Shear modulus, Poisson's ratio and elastic constant C44 across crystals that contain zinc

The values in this table are shear modulus, Poisson's ratio and elastic constant C44 for 10 crystals that contain zinc, calculated in UPET 0.3.1 at the PET-MAD-S 1.6 level. Unlike the other columns, the mean atomic mass does not depend on the calculations. It is given by the formula.

```
crystal      structure  mean atomic mass (u)  shear modulus (GPa)  Poisson's ratio  C44 (GPa)
ZnCu         CsCl type                 64.46                   35           0.3634       93.8
ZnCdTeSe          P3m1                 96.09                   18           0.3282       13.3
HfZnN2            R-3m                 67.97                   90           0.3107       50.0
Zn3As2P4         P-43m                 52.21                   21           0.3641       19.0
Zn5TeS4            R3m                 58.27                   32           0.2954       28.3
Zn2CdHgS4         P3m1                 71.50                   21           0.3541       17.2
MgZn4Te5         I-4m2                 92.38                   21           0.2912       27.8
Mg2Zn2HgSe5      I-4m2                 77.48                   21           0.3259       28.2
Zn4WO7           F-43m                 46.45                   36           0.3926       56.4
Zn4SeO7          F-43m                 37.71                   31           0.3944       56.4
```

On the whole, the Poisson's ratio goes down as the mean atomic mass goes up: where the mean atomic mass is higher, the Poisson's ratio is usually lower. The trend does not hold everywhere. ZnCdTeSe has a higher mean atomic mass than Zn5TeS4 (96.09 u vs. 58.27 u), and still its Poisson's ratio (0.3282) is higher than that of Zn5TeS4 (0.2954). Averaged over the 3 entries that contain tellurium, the Poisson's ratio is 0.3049, compared with 0.3579 for the remaining ones.